For 12 crystals that contain tin, the Young's modulus and band gap were calculated with PBEsol using VASP and are given below.

| crystal | structure | Young's modulus (GPa) | band gap (eV) |
|---|---|---|---|
| LiMgAuSn | F-43m | 53.6 | 0.000 |
| Ca3SnTe4 | Pm-3m | 60.3 | 0.444 |
| CaSn3 | Cu3Au type | 61.8 | 0.000 |
| SnPb2Se3 | I4/mmm | 77.2 | 0.000 |
| ZnSnAsP | P3m1 | 81.6 | 0.000 |
| GeSnTe2 | P4/mmm | 90.6 | 0.000 |
| Zr3Sn | Pm-3n | 113.7 | 0.000 |
| Sn2SO3 | R-3m | 114.8 | 1.836 |
| Mg4SiSnO8 | F-43m | 208.7 | 3.112 |
| Mg4TiSnO8 | P2/m | 224.6 | 2.792 |
| HfSn3O8 | Immm | 236.4 | 1.669 |
| SnSiO4 | Pnc2 | 237.1 | 2.393 |

A larger band gap mostly goes with a higher Young's modulus. Compared with GeSnTe2, Ca3SnTe4 has a larger band gap, 0.444 eV against 0.000 eV, and nevertheless a lower Young's modulus, 60.3 GPa against 90.6 GPa. The highest Young's modulus belongs to SnSiO4 (237.1 GPa), the lowest to LiMgAuSn (53.6 GPa).